The table below lists the mean nearest-neighbour distance and density of states near the Fermi level of 12 crystals that contain sodium, calculated with PBE in VASP. Unlike the other columns, the mean atomic mass is not calculated but is determined by the formula alone.

| crystal | mean atomic mass (u) | mean nearest-neighbour distance (Å) | DOS within 0.2 eV of the Fermi level (states/eV per atom) |
|---|---|---|---|
| Na4PNF2 (P3m1) | 21.9 | 2.2191 | 0.19 |
| Na2F (CdI2 type) | 21.7 | 2.4024 | 0.16 |
| NaSr2CBr (P4mm) | 58.0 | 2.7363 | 0.32 |
| Na2Al2SiGe (P4mm) | 33.4 | 2.7757 | 0.16 |
| CsNaNbSe2 (P3m1) | 81.3 | 2.8761 | 0.56 |
| Na2Au (I4/mcm) | 81.0 | 2.9962 | 0.31 |
| NaAg2 (cubic Laves) | 79.6 | 2.9987 | 0.29 |
| Na2CdGe (F-43m) | 57.8 | 3.0677 | 0.12 |
| NaYBi (I4/mmm) | 107.0 | 3.1605 | 0.45 |
| NaHg (Cmcm) | 111.8 | 3.1720 | 0.39 |
| NaSb (Fd-3m) | 72.4 | 3.3218 | 0.58 |
| NaIn (R-3m) | 68.9 | 3.3781 | 0.46 |

As a general tendency, rather than a rule, the crystals with a higher mean atomic mass are also those with a higher density of states near the Fermi level. NaHg departs from this tendency: its mean atomic mass is higher than that of NaSb (111.8 u against 72.4 u), yet its density of states near the Fermi level is lower (0.39 states/eV per atom against 0.58 states/eV per atom). The highest density of states near the Fermi level in the table belongs to NaSb, at 0.58 states/eV per atom, while the lowest is that of Na2CdGe, at 0.12 states/eV per atom.